We calculated the maximum gap near the Fermi level and maximum atomic spin moment of 18 point defects in crystals that contain germanium. The method was PBE. The calculations ran in Quantum ESPRESSO. The structures used here come from an earlier relaxation with PBEsol.

\begin{tabular}{lrrrr}
\hline
crystal & crystal structure & defect & max. gap near the Fermi level (eV) & max. spin moment of an atom (μB) \\
\hline
CrGeTe3 & – & Te-on-Cr antisite, sheet, cell of 30 atoms & 0.427 & 2.8 \\
GeO2 & P3\_221 & 16.7\% N & 1.342 & 0.6 \\
Zr2SiGeO8 & I-4 & Zr vacancy (site 2 of 2), cell of 23 atoms & 3.217 & 0.6 \\
HfZn2GeO6 & R3 & Nb-doped, cell of 40 atoms & 3.168 & 0.4 \\
SiGeS4 & I-4 & As-doped, cell of 30 atoms & 0.835 & 0.3 \\
Mg2SiGeO6 & R3 & Mg-on-Ge antisite, cell of 40 atoms & 4.675 & 0.2 \\
Si2GeO6 & C2 & Bi-doped, cell of 36 atoms & 3.205 & 0.1 \\
ZrHfGe2O8 & I-4 & Bi-doped, cell of 24 atoms & 2.309 & 0.1 \\
Si5GeN8 & I-4 & Bi-doped, cell of 28 atoms & 1.437 & 0.1 \\
ZnGeO3 & R3c & Zn-on-Ge antisite, cell of 40 atoms & 1.969 & 0.1 \\
SiGeN2O & P2\_1 & 25\% F & 1.600 & 0.1 \\
Si3GeO8 & P-4 & Sb-doped, cell of 24 atoms & 2.589 & 0.1 \\
SiGe3O8 & C2 & 12.5\% Cl & 1.462 & 0.1 \\
GeTe2O6 & P2\_1/c & 8.33\% F & 1.763 & 0.1 \\
MgGeN2 & R3m & C-doped, cell of 28 atoms & 0.732 & 0.1 \\
Si3Ge3N8 & C2 & In-doped, cell of 28 atoms & 2.275 & 0.1 \\
Ge3N4 & I-43d & F interstitial, cell of 29 atoms & 1.696 & 0.1 \\
Si2GeN4 & Cc & N vacancy (site 1 of 4), cell of 27 atoms & 1.066 & 0.1 \\
\hline
\end{tabular}

For these crystals, knowing the maximum gap near the Fermi level does not help to guess the maximum atomic spin moment. Averaged over the 11 crystals that contain oxygen, the maximum gap near the Fermi level is 2.482 eV. Averaged over the others, it is 1.210 eV. The Mg-on-Ge antisite in Mg2SiGeO6 has the largest maximum gap near the Fermi level, with 4.675 eV. The Te-on-Cr antisite in CrGeTe3 has the smallest, with 0.427 eV.